The lattice parameter c, minimum optical phonon frequency and maximum zone-centre phonon frequency without LO shift shown here for 11 crystals with the wurtzite structure were obtained by calculation, with PBE as the method and VASP as the program.

| crystal | c (Å) | min. optical phonon at Γ (cm⁻¹) | max. phonon at Γ, no LO shift (cm⁻¹) |
|---|---|---|---|
| AgCl | 6.92 | 21.0 | 191 |
| HgS | 6.93 | 24.6 | 264 |
| MgTe | 7.50 | 39.3 | 255 |
| LiBr | 6.74 | 45.8 | 324 |
| MgSe | 6.86 | 57.3 | 283 |
| CuO | 5.39 | 72.3 | 479 |
| CuH | 4.58 | 87.5 | 1133 |
| MgS | 6.49 | 89.0 | 328 |
| SnC | 5.88 | 97.6 | 614 |
| LiF | 4.89 | 143.5 | 525 |
| MgO | 5.11 | 187.1 | 522 |

On the whole, crystals with a higher maximum zone-centre phonon frequency without LO shift have a smaller lattice parameter c, though there are exceptions. One exception is SnC compared with MgO. Although the maximum zone-centre phonon frequency without LO shift of SnC is higher, at 614 cm⁻¹ against 522 cm⁻¹, its lattice parameter c of 5.88 Å is larger than the 5.11 Å of MgO. The lattice parameter c spans from 4.58 Å for CuH up to 7.50 Å for MgTe. With one element exchanged for its heavier group partner each time, the lattice parameter c goes up throughout: MgO 5.11 Å, MgS 6.49 Å, MgSe 6.86 Å, MgTe 7.50 Å.